Elastic constant C11, Debye temperature and volume per atom of crystals of space group P6_3mc from calculation

For 13 crystals of space group P6_3mc, we calculated the elastic constant C11, Debye temperature and volume per atom with PET-MAD-S 1.6, using UPET. The results are given below.

```
crystal,C11 (GPa),elastic Debye temperature (K),volume per atom (Å³)
SiC,458,1099.56,10.36
VSbC2,254,433.01,13.90
LuPdGe,197,258.71,18.57
ScGaAu,183,261.84,18.46
BeAgSb,92,202.58,19.93
ZnHgSe2,75,190.99,26.06
Hg2SeS,68,147.18,27.94
NaSnSb,58,187.34,31.27
RbSnAs,46,187.59,33.48
H4NF,41,353.37,10.04
KSnBi,38,151.86,38.48
K6MgTe4,28,149.90,40.15
LiCSN,18,247.96,20.50
```

Of the crystals in the table, SiC has the highest Debye temperature (1099.56 K) and Hg2SeS the lowest Debye temperature (147.18 K). A higher Debye temperature is, in most cases, accompanied by a smaller volume per atom. Compared with Hg2SeS, RbSnAs has a higher Debye temperature (187.59 K against 147.18 K) but a larger volume per atom (33.48 Å³ against 27.94 Å³), contrary to the trend. Although their Debye temperature is almost equal, at 147.18 K for Hg2SeS and 149.90 K for K6MgTe4, the two differ clearly in volume per atom: 27.94 Å³ against 40.15 Å³. Crystals that contain carbon, 3 in number, have a mean Debye temperature of 593.51 K, whereas the others have one of 209.14 K.